**Calculated band gaps for crystals of space group C2**

For 13 crystals of space group C2 we calculated the band gaps with WC in GPAW 26.7.0, and the table collects the results. The crystal structures were relaxed beforehand with PBE, and these calculations start from those structures. The mean atomic mass is not a calculated result. It follows directly from the formula.

| crystal | band gap (eV) | mean atomic mass (u) |
|---|---|---|
| TiSi3O8 | 4.331 | 21.7 |
| TiSi2O6 | 4.117 | 22.2 |
| Si3GeO8 | 4.695 | 23.7 |
| Si3SnO8 | 3.438 | 27.6 |
| Si2SnO6 | 3.207 | 30.1 |
| ZrSiO4 | 5.057 | 30.6 |
| Li4ZrHfO6 | 4.045 | 32.8 |
| CdSi2SnO7 | 2.518 | 36.3 |
| NaLiTaNbO6 | 3.819 | 40.0 |
| Al5Sb2As2P | 1.159 | 55.9 |
| ZnAg2SiSe4 | 0.000 | 78.1 |
| Nb4As3P | 0.000 | 78.4 |
| MgHg3Ge2Se8 | 0.458 | 100.2 |

Group the crystals into those that contain oxygen, 9 of them, and the others. The mean band gap is 3.914 eV for the first group and 0.404 eV for the second. If you sort by mean atomic mass, the band gap tends to drop as you go along. It is a tendency, not a strict rule. ZrSiO4 and TiSi2O6 go against the trend. ZrSiO4 has the higher mean atomic mass of the two (30.6 u versus 22.2 u), but its band gap of 5.057 eV is larger than the 4.117 eV we get for TiSi2O6. The same thing happens with Li4ZrHfO6 and Si3SnO8. Li4ZrHfO6 has a higher mean atomic mass than Si3SnO8 (32.8 u versus 27.6 u), and still its band gap is larger, 4.045 eV compared with 3.438 eV.